Table of band gaps for crystals that contain selenium

Calculations with LDA in GPAW 26.7.0 with local orbitals supplied the band gaps of the 7 crystals that contain selenium shown in the table. A relaxation with PBE+D3(BJ) preceded these calculations and supplied the crystal structures. The mean atomic mass is determined by the formula and is independent of the calculations.

| crystal | structure | mean atomic mass (u) | band gap (eV) |
|---|---|---|---|
| ZrHfSeS3 | P3m1 | 74.14 | 0.21 |
| NbW3Se5S3 | Pm | 94.62 | 0.00 |
| Re2Sn2SeS7 | P3m1 | 76.10 | 0.00 |
| Al4Se3S | P3m1 | 47.11 | 1.08 |
| In4Se3S | P3m1 | 91.03 | 0.24 |
| Ga4Se3S | P3m1 | 68.48 | 0.75 |
| ZrSnSe4 | P2/m | 87.64 | 0.00 |

Along the series Al4Se3S 1.08 eV, Ga4Se3S 0.75 eV, In4Se3S 0.24 eV, in which a single element descends one group, each step gives a lower value of the band gap. In most pairs of crystals, the one whose band gap is larger has the lower mean atomic mass. In4Se3S has a larger band gap than Re2Sn2SeS7 (0.24 eV against 0.00 eV), yet its mean atomic mass is higher, at 91.03 u against 76.10 u.